The data set contains 16 crystals that contain zinc. For each, the bulk modulus, Poisson's ratio, elastic constant C13 and density were calculated with PET-MAD-S 1.6, using UPET 0.3.1.

```
crystal	structure	bulk modulus (GPa)	Poisson's ratio	C13 (GPa)	density (g/cm³)
ZnSiN2	R-3m	249.26	0.2982	84.5	5.9
ZnIrRuSn	P4mm	191.70	0.3013	134.5	13.2
YZnAgP2	P3m1	84.76	0.4040	51.2	5.6
Zn2Be2SeS3	P3m1	78.13	0.2658	40.5	3.8
ScZn2Te3F	P-6m2	68.50	0.3914	42.2	6.4
TiZnCu2Se4	I-42m	67.56	0.3765	58.6	5.3
ZnCd2S3	I-4m2	64.30	0.3564	57.0	4.6
Zn3Hg2SeS4	R3m	62.70	0.3427	43.2	5.9
Mg3Zn3Se2S4	R3	61.14	0.3273	39.6	3.5
Zn2CdHg3S6	P3m1	60.83	0.3655	45.1	6.1
BaZn2TeC	P3m1	56.25	0.2890	34.7	6.1
ZnGeTe2	R-3m	52.63	0.2520	31.7	6.5
Mg2Zn2HgSe5	I-4m2	52.17	0.3259	44.0	5.1
MgZn2Te2Se	P3m1	44.38	0.2924	25.9	4.8
ZnSiBi2	R3m	42.27	0.2983	22.3	6.9
ZnSnBi2	R3m	36.52	0.2984	19.9	7.2
```

- The elastic constant C13 ranges from 19.9 GPa for ZnSnBi2 to 134.5 GPa for ZnIrRuSn.
- As a tendency, the elastic constant C13 is higher for crystals whose bulk modulus is higher.
- The tendency does not hold for Zn2Be2SeS3 and Zn2CdHg3S6. Although the bulk modulus of Zn2Be2SeS3 is higher (78.13 GPa compared with 60.83 GPa), its elastic constant C13, 40.5 GPa, is lower than that of Zn2CdHg3S6, 45.1 GPa.